The elastic constant C11 and volume per atom of crystals that contain gallium

Here we compare 11 crystals that contain gallium by their elastic constant C11 and volume per atom. The values are not measured but calculated, with PET-OMat-S in UPET.

| crystal | structure | C11 (GPa) | volume per atom (Å³) |
|---|---|---|---|
| CsRb2Ga9 | I-4m2 | 60.6 | 26.4 |
| GaIn4Sb2As3 | R3m | 78.4 | 31.1 |
| Ga5As4N | R3m | 102.6 | 21.3 |
| AlGa5SbAs5 | P3m1 | 104.8 | 24.8 |
| Ga3As2N | I-4m2 | 160.6 | 19.1 |
| Sc3Al3Ga2Ir | P-62m | 175.7 | 17.8 |
| Ga3In4AsN6 | R3m | 175.8 | 15.9 |
| NbGaPt | half-Heusler | 208.5 | 18.7 |
| GaAuO2 | R-3m | 222.8 | 12.5 |
| Sc4GaN5 | I4/m | 342.3 | 11.3 |
| TaNbGa2N4 | P-6m2 | 518.5 | 10.3 |

Crystals with a larger volume per atom mostly have a lower elastic constant C11. Not every pair fits, however. For GaIn4Sb2As3 and CsRb2Ga9 the volume per atom is 31.1 Å³ and 26.4 Å³, and the elastic constant C11 is 78.4 GPa and 60.6 GPa, so the larger volume per atom here goes with the higher elastic constant C11. The mean elastic constant C11 is 124.4 GPa for the 5 crystals that contain arsenic and 254.7 GPa for the rest of the table. No crystal in the table exceeds TaNbGa2N4 in elastic constant C11, which reaches 518.5 GPa there, and none falls below CsRb2Ga9, at 60.6 GPa.